Zirconium-doped crystals compared by density of states near the Fermi level and distance to the site's neighbours

The table lists the density of states near the Fermi level and distance to the site's neighbours of 8 zirconium-doped crystals. All values were calculated with PBEsol in the unnamed plane-wave code.

```
crystal    crystal structure                      defect  DOS within 0.4 eV of the Fermi level (states/eV per atom)  mean distance to neighbours (Å)
TiB2                  P6/mmm  Zr-doped, cell of 54 atoms                                                       0.13                           2.4107
WMoSi2Ge2               Amm2  Zr-doped, cell of 36 atoms                                                       0.25                           2.7068
TiSi2                 P6_222  Zr-doped, cell of 27 atoms                                                       0.42                           2.7264
W                        bcc  Zr-doped, cell of 32 atoms                                                       0.46                           2.7766
Nb2C               CdI2 type  Zr-doped, cell of 27 atoms                                                       0.54                           2.2573
Sc5Si3              P6_3/mcm  Zr-doped, cell of 48 atoms                                                       0.71                           2.8204
Rh                       fcc  Zr-doped, cell of 27 atoms                                                       1.30                           2.6939
Ni                       fcc  Zr-doped, cell of 27 atoms                                                       1.48                           2.5216
```

The distance to the site's neighbours is largest for Zr-doped Sc5Si3, at 2.8204 Å, and smallest for Zr-doped Nb2C, at 2.2573 Å. In this table, density of states near the Fermi level and distance to the site's neighbours show no clear relation.